Calculated values (vdW-DF-cx, SIESTA 5.4.2) of the ionisation energy and minimum direct gap for 6 films with (110) faces follow. All calculations use structures relaxed earlier with PBEsol.

```
crystal        crystal structure    film  ionisation energy (eV)  minimum direct gap (eV)
Cs2SnCl6(110)              Fm-3m   7.3 Å                    7.09                      2.9
Ge2N2O(110)               Cmc2_1  19.7 Å                    6.56                      2.2
ZrHfO4(110)               I4_1/a   7.1 Å                    5.75                      3.6
HfSiO4(110)                F-43m   8.7 Å                    5.67                      0.8
BPC2(110)                 P222_1  14.3 Å                    5.13                      0.4
SnPb4Se5(110)             I4/mmm  12.1 Å                    4.25                      0.8
```

Ionisation energy ranges from 4.25 eV for SnPb4Se5(110) to 7.09 eV for Cs2SnCl6(110). Ionisation energy and minimum direct gap tend to rise together in this table.

Cs2SnCl6(110) goes against this: its ionisation energy is higher than that of ZrHfO4(110) (7.09 eV against 5.75 eV), yet its minimum direct gap is smaller (2.9 eV against 3.6 eV). The ionisation energy hardly separates ZrHfO4(110) (5.75 eV) from HfSiO4(110) (5.67 eV). Their minimum direct gap does: 3.6 eV against 0.8 eV.